### Crystals that contain oxygen compared by volume per atom, formation energy and elastic constant C11

We calculated the volume per atom, formation energy and elastic constant C11 of 8 crystals that contain oxygen with SevenNet-0, using SevenNet, and collected the results in the table below.

```
crystal      structure  volume per atom (Å³)  formation energy (eV/atom)  C11 (GPa)
HfO2          P4_2/nmc                 11.28                      −3.534        348
Sr2HfTiO6         P4/m                 13.14                      −3.286        265
MgO        zinc blende                 12.32                      −2.630        140
SnO2          I4_1/amd                 14.24                      −1.624        247
HfSnCO             R3m                 17.71                      −1.159        178
ZnAgAsO4           I-4                 15.58                      −1.106         77
ZnCd4O5           R-3m                 12.94                      −1.083        189
Cd3SnO           Pm-3m                 21.04                      −0.199         83
```

Looking at the elastic constant C11, HfO2 comes out on top with 348 GPa, and ZnAgAsO4 comes last with 77 GPa. As a rule of thumb for this table, the higher the formation energy, the lower the elastic constant C11, although the trend is not strict.

One exception is ZnCd4O5 compared with MgO: ZnCd4O5 has the higher formation energy of the two (−1.083 eV/atom against −2.630 eV/atom), yet its elastic constant C11 is higher (189 GPa against 140 GPa). If we take only the 3 crystals that contain hafnium, the mean elastic constant C11 is 264 GPa. For the rest it is 147 GPa. These results do not tell us which of the crystals can be made. Some of them exist only on paper.